The table lists band gap and electron affinity for 12 films with (11-20) faces. I calculated all values with LDA in SIESTA. I relaxed all crystal structures with PBEsol before these calculations.

```
crystal             crystal structure    film  band gap (eV)  electron affinity (eV)
ScGaN2(11-20)                     R3m   6.6 Å           1.74                    2.64
Zn4TeSe2S(11-20)                 P3m1   4.0 Å           3.21                    3.01
LiGaS2(11-20)                    P3m1   3.8 Å           3.19                    3.45
ZrZnO3(11-20)                     R3c  10.6 Å           3.16                    3.71
AlIn2Sb3(11-20)                  P3m1   4.5 Å           1.23                    3.76
AlBAsN(11-20)                     R3m   6.5 Å           1.14                    3.98
In3Sb2As(11-20)                  P3m1   9.0 Å           0.76                    4.03
YCuTe2(11-20)                    P3m1   6.4 Å           0.60                    4.06
In2AsP(11-20)                     R3m  10.6 Å           0.91                    4.19
TaNbAg2O6(11-20)                  R-3   8.2 Å           1.65                    4.64
Al2GaIn2As5(11-20)                R3m   6.2 Å           0.33                    4.93
ZnCdO2(11-20)                    P3m1   8.4 Å           0.85                    5.07
```

- Zn4TeSe2S(11-20) has the largest band gap in the table, 3.21 eV. Al2GaIn2As5(11-20) has the smallest, 0.33 eV.
- A larger electron affinity tends to go with a smaller band gap, though not in every case.
- Compare TaNbAg2O6(11-20) and In3Sb2As(11-20). The electron affinity of TaNbAg2O6(11-20) is larger (4.64 eV against 4.03 eV), but its band gap, 1.65 eV, is larger than that of In3Sb2As(11-20), 0.76 eV.
- Mean band gap: 0.79 eV for the 4 crystals that contain arsenic, 1.95 eV for the rest.